## The change in volume per atom and distance to the site's neighbours of point defects in crystals that contain silicon as calculated

Below are 9 point defects in crystals that contain silicon with their change in volume per atom and distance to the site's neighbours. All values are calculated, with PBEsol in GPAW.

```
crystal,crystal structure,defect,change in volume (%),mean distance to neighbours (Å)
Si7Ge5,R3,7.14% P,-0.314,2.3706
SrSi6N8,Imm2,"O-doped, cell of 30 atoms",-0.272,1.6905
Si2GeC,Cmm2,12.5% As,-0.199,2.3654
Zr3Si3N8,R3,"O-doped, cell of 28 atoms",-0.122,1.9931
Si5Ge7,P3m1,5% P,-0.056,2.4246
Si3Ge2,Cm,"Ga-doped, cell of 30 atoms",0.563,2.4158
Si3Ge,Pmm2,"In-doped, +1% biaxial strain in the (100) plane, cell of 32 atoms",0.893,2.5290
Si2Ge3,R3m,"Sn-doped, cell of 30 atoms",1.559,2.5533
Si3Ge3N8,Pm,6.25% Se,3.452,2.4270
```

In this table the largest change in volume per atom belongs to Si3Ge3N8 with 6.25% Se, with 3.452 %, and the smallest change in volume per atom to Si7Ge5 with 7.14% P, with -0.314 %. As a rule, the change in volume per atom and the distance to the site's neighbours rise together in this table, though not in every case. The tendency does not hold for O-doped Zr3Si3N8 and Si7Ge5 with 7.14% P. The change in volume per atom of O-doped Zr3Si3N8 is larger (-0.122 % against -0.314 %), but its distance to the site's neighbours (1.9931 Å) is smaller than that of Si7Ge5 with 7.14% P (2.3706 Å).